## Work function and net spin moment per atom calculated for films with (11-20) faces

Using SIESTA, the work function and net spin moment per atom of the 15 films with (11-20) faces collected in this table were computed with LDA. The geometries used here come from an earlier relaxation with PBE.

```json
[
  {"crystal": "FeNi2(11-20)", "crystal structure": "–", "film": "8 Å, Fe at the surface", "work function (eV)": 3.784, "net moment per atom (μB)": 1.4},
  {"crystal": "NaCrSeS(11-20)", "crystal structure": "R3m", "film": "5.5 Å", "work function (eV)": 4.027, "net moment per atom (μB)": 0.8},
  {"crystal": "MgNiO2(11-20)", "crystal structure": "R-3m", "film": "7.5 Å", "work function (eV)": 4.200, "net moment per atom (μB)": 0.4},
  {"crystal": "NaCrSe2(11-20)", "crystal structure": "R-3m", "film": "7.6 Å", "work function (eV)": 4.296, "net moment per atom (μB)": 0.8},
  {"crystal": "Ni2Cu(11-20)", "crystal structure": "CdI2 type", "film": "3.8 Å", "work function (eV)": 4.389, "net moment per atom (μB)": 0.4},
  {"crystal": "Ni(11-20)", "crystal structure": "–", "film": "8 Å, Ni at the surface", "work function (eV)": 4.433, "net moment per atom (μB)": 0.7},
  {"crystal": "FePd(11-20)", "crystal structure": "R-3m", "film": "8.1 Å", "work function (eV)": 4.543, "net moment per atom (μB)": 1.7},
  {"crystal": "Co2Pd(11-20)", "crystal structure": "CdI2 type", "film": "6.6 Å", "work function (eV)": 4.560, "net moment per atom (μB)": 1.3},
  {"crystal": "CoPd(11-20)", "crystal structure": "R-3m", "film": "6.7 Å", "work function (eV)": 4.663, "net moment per atom (μB)": 1.1},
  {"crystal": "FeNiPt(11-20)", "crystal structure": "P3m1", "film": "5.3 Å", "work function (eV)": 4.700, "net moment per atom (μB)": 1.3},
  {"crystal": "MnAlNi(11-20)", "crystal structure": "P6_3/mmc", "film": "6.2 Å", "work function (eV)": 4.746, "net moment per atom (μB)": 1.1},
  {"crystal": "CrSi(11-20)", "crystal structure": "P6_3/mmc", "film": "4.2 Å", "work function (eV)": 4.951, "net moment per atom (μB)": 1.0},
  {"crystal": "Ni2Pd(11-20)", "crystal structure": "–", "film": "8 Å, Pd at the surface", "work function (eV)": 5.053, "net moment per atom (μB)": 0.6},
  {"crystal": "CrAgTe2(11-20)", "crystal structure": "R3m", "film": "6.2 Å", "work function (eV)": 5.091, "net moment per atom (μB)": 0.8},
  {"crystal": "FeSe(11-20)", "crystal structure": "NiAs type", "film": "3.8 Å", "work function (eV)": 5.451, "net moment per atom (μB)": 1.8}
]
```

A mean net spin moment per atom of 1.6 μB is found for the 4 entries that contain iron, while the remaining entries give 0.8 μB. For these entries, knowing the work function does not allow the net spin moment per atom to be judged in any clear way.